Crystals of three elements: band gap and effective electron mass

This table holds calculated band gap and effective electron mass for 19 crystals of three elements. The calculations used LDA (VWN) and were run in FLEUR. All structures had first been relaxed using PBE+D3(BJ).

| crystal | band gap (eV) | electron mass (mₑ) |
|---|---|---|
| AsPI6 (R3) | 1.796 | 0.430 |
| ZrNCl (R-3m) | 1.699 | 0.871 |
| MoTeSe (P6_3mc) | 0.528 | 0.487 |
| ZnSnO2 (I4mm) | 1.098 | 0.251 |
| Mg2PI (R3m) | 0.964 | 0.174 |
| LiInBr4 (Cmmm) | 1.266 | 0.264 |
| HfPtS4 (P2/m) | 0.552 | 0.429 |
| LiAlBr4 (Cmmm) | 2.186 | 0.310 |
| SiSn3S8 (P-3m1) | 0.751 | 0.482 |
| MgSnO2 (P4mm) | 1.466 | 0.511 |
| PtSnS4 (P3m1) | 0.549 | 0.531 |
| WMoO4 (P-6m2) | 0.442 | 0.640 |
| CdPbI4 (P2/m) | 1.898 | 0.487 |
| SnPbO2 (P4mm) | 0.605 | 0.266 |
| MoSeS (P6_3mc) | 0.612 | 0.525 |
| CaClF (P3m1) | 4.463 | 1.251 |
| Mo2TeSe3 (P3m1) | 0.530 | 0.513 |
| PtSn2S6 (P-3m1) | 0.470 | 0.396 |
| HgSnS3 (R-3) | 0.312 | 0.066 |

For these crystals, the effective electron mass and the band gap appear unrelated. The effective electron mass ranges from 0.066 mₑ for HgSnS3 to 1.251 mₑ for CaClF. The band gaps here come from LDA (VWN). They are usually smaller than measured values.